Mean nearest-neighbour distance, density and minimum direct gap in a set of crystals with the rock-salt structure

Here we have calculated the mean nearest-neighbour distance, density and minimum direct gap for 17 crystals with the rock-salt structure, using rSCAN as the method and GPAW 26.7.0 as the program, and collected the results in a table. The mean atomic mass in the table is not a result of the calculations. It follows directly from the chemical formula.

| crystal | mean nearest-neighbour distance (Å) | density (g/cm³) | mean atomic mass (u) | minimum direct gap (eV) |
|---|---|---|---|---|
| LiF | 2.01 | 2.7 | 13 | 10.1 |
| NaF | 2.30 | 2.9 | 21 | 7.2 |
| KF | 2.64 | 2.6 | 29 | 6.9 |
| AlN | 2.02 | 4.1 | 20 | 6.5 |
| RbF | 2.81 | 3.9 | 52 | 6.5 |
| CsF | 3.00 | 4.7 | 76 | 6.2 |
| NaCl | 2.80 | 2.2 | 29 | 5.9 |
| LiBr | 2.74 | 3.5 | 43 | 5.8 |
| LiI | 3.02 | 4.0 | 67 | 5.0 |
| RbBr | 3.46 | 3.3 | 83 | 4.8 |
| KI | 3.54 | 3.1 | 83 | 4.5 |
| BaS | 3.22 | 4.2 | 85 | 2.6 |
| BaSe | 3.33 | 4.9 | 108 | 2.5 |
| BaO | 2.78 | 5.9 | 77 | 2.4 |
| InN | 2.32 | 8.5 | 64 | 1.3 |
| YN | 2.44 | 5.9 | 51 | 1.0 |
| PbS | 2.98 | 7.5 | 120 | 0.6 |

Of all the crystals listed, KI has the largest mean nearest-neighbour distance (3.54 Å) and LiF the smallest (2.01 Å). As a rule of thumb for this table, a higher mean atomic mass mostly comes with a larger mean nearest-neighbour distance, even if not every pair of crystals follows it. An exception can be found in InN and NaCl. With 64 u, InN has a higher mean atomic mass than NaCl with 29 u, yet its mean nearest-neighbour distance (2.32 Å) is smaller than the mean nearest-neighbour distance of NaCl (2.80 Å). The series BaO 2.78 Å, BaS 3.22 Å, BaSe 3.33 Å replaces one element by the next one down its group, and the mean nearest-neighbour distance increases with each replacement.